**Table: defect formation energy, maximum shift of a host atom, outward shift of the neighbours and density of states near the Fermi level for point defects in crystals that contain nitrogen**

This table lists the defect formation energy, maximum shift of a host atom, outward shift of the neighbours and density of states near the Fermi level of 9 point defects in crystals that contain nitrogen. All values were calculated with PBE in the unnamed code.

\begin{tabular}{lrrrrrr}
\hline
crystal & crystal structure & defect & defect formation energy (eV) & max. shift of a host atom (Å) & mean outward shift of neighbours (Å) & DOS within 0.4 eV of the Fermi level (states/eV per atom) \\
\hline
Zr3TiN4 & P4/mmm & Ti vacancy, +0.75\% biaxial strain in the (001) plane, cell of 31 atoms & 2.23 & 0.132 & 0.126 & 0.34 \\
HfNbCN & R3m & N vacancy, cell of 27 atoms & 2.03 & 0.083 & 0.061 & 0.36 \\
Ta3Nb2VN6 & P3 & Nb vacancy (6-fold site), cell of 35 atoms & 4.34 & 0.153 & 0.054 & 0.25 \\
ZrHfCrN3 & P3m1 & N vacancy (next to 3 Cr and 3 Hf), cell of 35 atoms & 1.98 & 0.057 & 0.027 & 0.32 \\
Hf4CN3 & Pm-3m & N-on-C antisite, cell of 32 atoms & -1.09 & 0.026 & 0.026 & 0.29 \\
Zr3CN & R3c & C-on-N antisite, cell of 30 atoms & 1.86 & 0.029 & 0.017 & 0.62 \\
TaW2N3 & P-6m2 & Ta-on-W antisite, cell of 24 atoms & -2.29 & 0.030 & 0.003 & 0.42 \\
WN & wurtzite & N vacancy, cell of 35 atoms & 1.33 & 0.170 & -0.104 & 0.67 \\
In5As4N & R3m & As vacancy (site 3 of 4), cell of 29 atoms & 1.87 & 0.416 & -0.201 & 0.16 \\
\hline
\end{tabular}

There is a trend here. As the defect formation energy goes up, the outward shift of the neighbours tends to go up too. Expect some exceptions. The trend does not hold for every pair. Compare the As vacancy in In5As4N with the N-on-C antisite in Hf4CN3. The defect formation energy of the As vacancy in In5As4N is 1.87 eV, that of the N-on-C antisite in Hf4CN3 is −1.09 eV. But the outward shift of the neighbours of the As vacancy in In5As4N is smaller, at −0.201 Å against 0.026 Å. Start with the extremes. The Nb vacancy in Ta3Nb2VN6 has the highest defect formation energy in the table, at 4.34 eV. The Ta-on-W antisite in TaW2N3 has the lowest, at −2.29 eV. Look at one pair: the C-on-N antisite in Zr3CN and the As vacancy in In5As4N. The defect formation energy hardly differs (1.86 eV, 1.87 eV). The outward shift of the neighbours differs a good deal (0.017 Å, −0.201 Å).

The defect energies refer to exchange of atoms with the pure elements. The defects themselves are neutral.